The table holds 10 crystals of two elements. It lists their Fermi velocities. VASP 6.6.1 was used to compute these with r2SCAN+rVV10. The crystal structures were relaxed beforehand with r2SCAN+D3(BJ). Unlike the other values, the mean atomic mass is not computed. It comes from the formula alone.

```
crystal  structure  mean atomic mass (u)  mean Fermi velocity (×10⁵ m/s)
AuCl        I4/mmm                   116                           6.023
TaSe2         R-3m                   113                           5.061
PdBi2       I4/mmm                   175                           8.680
CuSe          Pmmn                    71                           5.288
WAs2        I4/mmm                   111                           5.316
NbS2           R3m                    52                           2.238
WP2         I4/mmm                    82                           7.385
CoO2     CdI2 type                    30                           1.802
CuO2          R-3m                    32                           2.275
WGe2        I4/mmm                   110                           4.743
```

The highest Fermi velocity belongs to PdBi2, with 8.680 ×10⁵ m/s. The lowest belongs to CoO2, with 1.802 ×10⁵ m/s. The Fermi velocity mostly grows with the mean atomic mass. A few crystals may break this pattern. TaSe2 and WP2 go against this tendency. TaSe2 has the higher mean atomic mass, 113 u against 82 u. Yet its Fermi velocity is lower, 5.061 ×10⁵ m/s against 7.385 ×10⁵ m/s. WGe2 and CuSe are also an exception. WGe2 has the higher mean atomic mass, with 110 u against 71 u. Yet its Fermi velocity is lower, with 4.743 ×10⁵ m/s against 5.288 ×10⁵ m/s.